For 7 crystals of the CsCl type that contain copper, the maximum zone-centre phonon frequency without LO shift, lattice parameter a, Young's modulus and bulk modulus were calculated with PET-OMAD-S using UPET, and the results are collected in the following table.

| crystal | max. phonon at Γ, no LO shift (cm⁻¹) | a (Å) | Young's modulus (GPa) | bulk modulus (GPa) |
|---|---|---|---|---|
| YCu | 144.9 | 3.4239 | 87.45 | 72.37 |
| ScCu | 194.8 | 3.2094 | 106.22 | 90.34 |
| HfCu | 144.0 | 3.1978 | 87.70 | 126.29 |
| TiCu | 201.0 | 3.0358 | 56.75 | 130.65 |
| CuPd | 220.3 | 2.9613 | 130.47 | 167.92 |
| CuIr | 244.8 | 2.9366 | 161.75 | 246.60 |
| ZnCu | 204.8 | 2.9091 | 86.01 | 122.56 |

The lattice parameter a ranges from 2.9091 Å for ZnCu to 3.4239 Å for YCu. The lattice parameter a and the maximum zone-centre phonon frequency without LO shift tend to move in opposite directions: most crystals with a larger lattice parameter a have a lower maximum zone-centre phonon frequency without LO shift. Not every pair follows this rule. With 3.4239 Å against 3.1978 Å, YCu has a larger lattice parameter a than HfCu, but its maximum zone-centre phonon frequency without LO shift is higher: 144.9 cm⁻¹ compared with 144.0 cm⁻¹. Although ScCu and HfCu are almost equal in lattice parameter a, at 3.2094 Å and 3.1978 Å, their maximum zone-centre phonon frequency without LO shift differs markedly: 194.8 cm⁻¹ against 144.0 cm⁻¹.